The table lists the net spin moment per atom and band gap of 8 crystals of space group R-3m, calculated with r2SCAN+rVV10 in the unnamed code.

```
crystal     net moment per atom (μB)  band gap (eV)
TiMn2B6                         0.66          0.000
NiCl2                           0.67          2.210
NiAgO2                          0.25          0.000
Cr3AlCd2S8                      0.64          1.478
NiBr2                           0.67          1.658
Ti2MnB6                         0.34          0.000
MnO                             0.00          1.681
MnBr2                           0.00          2.793
```

A clear trend of the net spin moment per atom with the band gap is not found for these crystals. The band gap of NiBr2 is 1.658 eV and that of MnO is 1.681 eV, almost equal. Their net spin moments per atom differ clearly, 0.67 μB against 0.00 μB.